Band gap, ionisation energy and mean nearest-neighbour distance in films that contain oxygen

This table covers 10 films that contain oxygen. It gives their band gap, ionisation energy and mean nearest-neighbour distance, calculated with r2SCAN. The program was the unnamed code.

```
crystal,crystal structure,film,band gap (eV),ionisation energy (eV),mean nearest-neighbour distance (Å)
Al2O3(11-20),R-3,4.8 Å,4.184,7.2,1.74
KClO3(010),P2_1/m,14.0 Å,5.662,6.9,1.74
ZnGeO3(10-11),R-3,8.2 Å,2.388,7.4,1.82
Ti2GeSnO8(001),Immm,9.8 Å,1.808,7.4,1.89
ScHfTaO6(100),P4_2nm,7.2 Å,3.858,7.9,1.95
HfO2(110),Pca2_1,3.6 Å,4.765,6.7,1.98
MgO(110),rock salt,6.0 Å,2.604,4.9,1.99
LaYO3(10-10),R32,6.9 Å,3.235,4.6,2.20
CdO(001),rock salt,9.4 Å,0.294,5.0,2.34
Ba2CoAg2Se2O2(100),I4/mmm,4.0 Å,0.353,2.6,2.35
```

As a rule, the ionisation energy is lower where the mean nearest-neighbour distance is larger. The rule is not strict. An exception: ScHfTaO6(100) has a larger mean nearest-neighbour distance than KClO3(010) (1.95 Å against 1.74 Å). Its ionisation energy is higher all the same (7.9 eV against 6.9 eV). CdO(001) and Ba2CoAg2Se2O2(100) have nearly the same mean nearest-neighbour distance: 2.34 Å and 2.35 Å. Their ionisation energy differs clearly: 5.0 eV and 2.6 eV.